For 11 crystals that contain bismuth, the table lists the volume per atom, formation energy and band gap as computed with SCAN. I ran all calculations in VASP.

```
crystal	structure	volume per atom (Å³)	formation energy (eV/atom)	band gap (eV)
Pb11Bi	Pmm2	30.458	0.00	0.00
InBi	NiAs type	30.573	0.03	0.00
GaInBi2	P3m1	34.910	-0.01	0.00
SnPbBi2O6	Pmm2	16.711	-1.23	1.01
TiPbBi2O6	Pmm2	16.805	-1.75	1.55
TaPb2BiO6	C2/m	14.855	-1.90	1.92
MgBi2O6	P-42_1m	13.060	-1.24	0.00
YRuBi	half-Heusler	23.985	-0.34	0.00
ZrPbBi2O6	Pmm2	17.227	-1.79	1.09
Ca2TaBiO6	C2/m	13.880	-2.76	2.60
HfPbBi2O6	Pmm2	16.958	-1.82	1.06
```

I find the highest formation energy for InBi and the lowest for Ca2TaBiO6, at 0.03 eV/atom and -2.76 eV/atom respectively. Across the table, the formation energy and the band gap broadly move in opposite directions.

An exception is found for TiPbBi2O6 and HfPbBi2O6: the formation energy of TiPbBi2O6 is higher (-1.75 eV/atom against -1.82 eV/atom), yet its band gap is larger (1.55 eV against 1.06 eV). The 7 crystals that contain oxygen have a mean formation energy of -1.78 eV/atom, against -0.08 eV/atom for the rest.

The calculations say nothing about whether each of these crystals can be produced, and some have so far only been described on paper.